**Table of density and lattice parameter c for crystals of space group P6/mmm that contain copper**

Here you'll find 9 crystals of space group P6/mmm that contain copper. For each, the density and lattice parameter c were calculated with PET-MAD-S 1.6 in UPET.

\begin{tabular}{lrr}
\hline
crystal & density (g/cm³) & c (Å) \\
\hline
LaCu5 & 8.315 & 4.039 \\
CaCu5 & 6.724 & 3.996 \\
Cu3W4 & 15.758 & 4.934 \\
CaZn3Cu2 & 6.285 & 4.066 \\
Li4CuAsF3 & 3.236 & 4.944 \\
LaCu2 & 7.218 & 3.798 \\
Nb4Cu3 & 8.716 & 5.081 \\
Ta4Cu3 & 14.290 & 5.112 \\
ThCu2 & 10.105 & 3.691 \\
\hline
\end{tabular}

- At 5.112 Å, the lattice parameter c of Ta4Cu3 is the largest lattice parameter c here. The smallest lattice parameter c is that of ThCu2, at 3.691 Å.
- For this set, the lattice parameter c and the density look largely unrelated.
- Compare Nb4Cu3 and Ta4Cu3: almost the same lattice parameter c, at 5.081 Å and 5.112 Å, but a density of 8.716 g/cm³ against 14.290 g/cm³.